Here are 15 single layers. The columns show work function and mean nearest-neighbour distance. These are calculated values. The method is PBE, and the program is GPAW 26.7.0.

| crystal | work function (eV) | mean nearest-neighbour distance (Å) |
|---|---|---|
| MnTe | 4.215 | 2.5621 |
| MnPTe3 | 4.440 | 2.5233 |
| MnFeP2Te6 | 4.485 | 2.5101 |
| GaSb | 4.522 | 2.7881 |
| Ta2NbSnTe4Se4 | 4.851 | 2.6994 |
| LaLuTe6 | 4.854 | 3.1424 |
| VRhGe2Te6 | 4.882 | 2.6123 |
| Ga2GeTe4 | 4.896 | 2.7956 |
| Hf2TaSe6 | 4.910 | 2.6442 |
| AgHgI2 | 5.041 | 2.8628 |
| Sn4Te4SeS3 | 5.145 | 2.7312 |
| Sn2Te2SeS | 5.176 | 2.7501 |
| CrSe2 | 5.532 | 2.4895 |
| VCrBr6 | 5.705 | 2.5257 |
| TiSnS4 | 6.263 | 2.4854 |

TiSnS4 has the largest work function in the table, at 6.263 eV. MnTe has the smallest, at 4.215 eV. There is no clear trend between the mean nearest-neighbour distance and the work function. High and low values are mixed. MnFeP2Te6 and VCrBr6 have nearly the same mean nearest-neighbour distance: 2.5101 Å and 2.5257 Å. Their work function differs clearly: 4.485 eV and 5.705 eV. 3 of the crystals contain manganese. Their mean work function is 4.380 eV. For the others it is 5.148 eV.